The lattice parameter a, c-axis Drude plasma energy and basal-plane product of resistivity and mean free path in this table rest on calculations with PBEsol in the unnamed plane-wave code and cover 10 crystals of space group P-4m2 that contain carbon.

| crystal | a (Å) | c-axis Drude plasma energy (eV) | basal-plane product of resistivity and mean free path (×10⁻¹⁶ Ω m²) |
|---|---|---|---|
| ZrTaC2 | 3.4617 | 4.492 | 13.503 |
| TiTaC2 | 3.3550 | 4.694 | 12.721 |
| TaNbC2 | 3.3904 | 5.545 | 9.926 |
| TiWC2 | 3.2900 | 4.021 | 9.585 |
| TaSiC2 | 3.2043 | 3.796 | 9.339 |
| VWC2 | 3.2315 | 4.832 | 8.996 |
| NbSiC2 | 3.1923 | 3.807 | 8.847 |
| WGeC2 | 3.2372 | 5.183 | 7.604 |
| MoSiC2 | 3.1176 | 4.911 | 7.481 |
| WSiC2 | 3.1363 | 5.288 | 7.018 |

The lattice parameter a ranges from 3.1176 Å for MoSiC2 to 3.4617 Å for ZrTaC2. A larger lattice parameter a generally goes along with a larger basal-plane product of resistivity and mean free path in this table, although the trend is not strict. Compared with TaSiC2, WGeC2 has a larger lattice parameter a (3.2372 Å against 3.2043 Å) and still a basal-plane product of resistivity and mean free path that is smaller (7.604 ×10⁻¹⁶ Ω m² against 9.339 ×10⁻¹⁶ Ω m²). The mean lattice parameter a is 3.1626 Å for the 4 crystals that contain silicon and 3.3276 Å for all other entries.